Results: Fermi velocity and density of states near the Fermi level of crystals that contain iridium

For 14 crystals that contain iridium, we calculated the Fermi velocity and density of states near the Fermi level with r2SCAN in GPAW, and the results are collected below. The crystal structures were relaxed beforehand with PBEsol. The mean atomic mass depends only on the formula, so it is not an outcome of the calculations.

| crystal | mean atomic mass (u) | mean Fermi velocity (×10⁵ m/s) | DOS within 0.2 eV of the Fermi level (states/eV per atom) |
|---|---|---|---|
| Li2GaIr (F-43m) | 69.0 | 8.83 | 0.27 |
| IrW (Pmma) | 188.0 | 6.09 | 0.58 |
| ZrIr3 (Cu3Au type) | 167.0 | 5.39 | 0.64 |
| VIr3 (Cu3Au type) | 156.9 | 5.29 | 0.47 |
| TiIr3 (Cu3Au type) | 156.1 | 4.95 | 0.65 |
| TaVIr2 (P4/mmm) | 154.1 | 4.39 | 0.84 |
| Cu2Ir (I4/mmm) | 106.4 | 3.98 | 0.82 |
| TaIrWMo (F-43m) | 163.2 | 3.81 | 0.97 |
| NiIrSi (half-Heusler) | 93.0 | 3.81 | 0.78 |
| NiIr2Ru (P3m1) | 136.1 | 3.78 | 1.12 |
| PtIr (CsCl type) | 193.7 | 3.78 | 1.40 |
| CuIr (P4/mmm) | 127.9 | 3.61 | 1.44 |
| AlIr2W (Heusler) | 148.8 | 2.73 | 1.27 |
| FeIr2Sn (Heusler) | 139.7 | 2.68 | 1.08 |

- Li2GaIr has the highest Fermi velocity in the table, at 8.83 ×10⁵ m/s, while FeIr2Sn has the lowest Fermi velocity, at 2.68 ×10⁵ m/s.
- The Fermi velocity and the density of states near the Fermi level run roughly against each other in this table, in that a higher Fermi velocity usually comes with a lower density of states near the Fermi level.
- One exception is PtIr against FeIr2Sn: PtIr has the higher Fermi velocity (3.78 ×10⁵ m/s against 2.68 ×10⁵ m/s), yet its density of states near the Fermi level is higher, at 1.40 states/eV per atom compared with 1.08 states/eV per atom.